## Survey of maximum atomic spin moment and gap between filled and empty levels across point defects in crystals that contain manganese

We consider 10 point defects in crystals that contain manganese. Their maximum atomic spin moment and gap between filled and empty levels were computed in VASP 6.6.1 at the HSE06 level and are listed below. A prior relaxation with PBEsol provided the crystal structures.

| crystal | crystal structure | defect | max. spin moment of an atom (μB) | gap between filled and empty levels (eV) |
|---|---|---|---|---|
| CsKMnH6 | F-43m | Cs vacancy, cell of 35 atoms | 3.215 | 0.0 |
| MnHO2 | P2_1/c | 25% Zn | 3.878 | 0.3 |
| MnGeP2Se6 | – | Ge-on-P antisite, sheet, cell of 30 atoms | 4.306 | 0.4 |
| Cs2MnS2 | Ibam | 25% P | 4.247 | 0.5 |
| Ca2Mn3O8 | C2/m | Sb-doped, cell of 26 atoms | 2.996 | 0.6 |
| K2MnS2 | Ibam | 25% Ba | 4.059 | 0.8 |
| MnBi2Se4 | C2/m | Se vacancy (site 3 of 4), cell of 27 atoms | 4.444 | 0.9 |
| K2V2MnO7 | P-42_1m | Zr-doped, cell of 24 atoms | 4.394 | 1.6 |
| Mn3O4 | I4_1/amd | Cd-doped, cell of 28 atoms | 4.432 | 1.9 |
| MnS | R-3m | Se-doped, cell of 28 atoms | 4.387 | 2.6 |

The maximum atomic spin moment and the gap between filled and empty levels tend to rise together. Where the maximum atomic spin moment is larger, the gap between filled and empty levels is mostly larger too. The Se vacancy in MnBi2Se4 is an exception. Its maximum atomic spin moment is larger than that of Se-doped MnS (4.444 μB against 4.387 μB). Yet its gap between filled and empty levels, 0.9 eV, is smaller than that of Se-doped MnS, 2.6 eV. Among these crystals, the gap between filled and empty levels of Se-doped MnS is largest, namely 2.6 eV. That of the Cs vacancy in CsKMnH6 is smallest, namely 0.0 eV.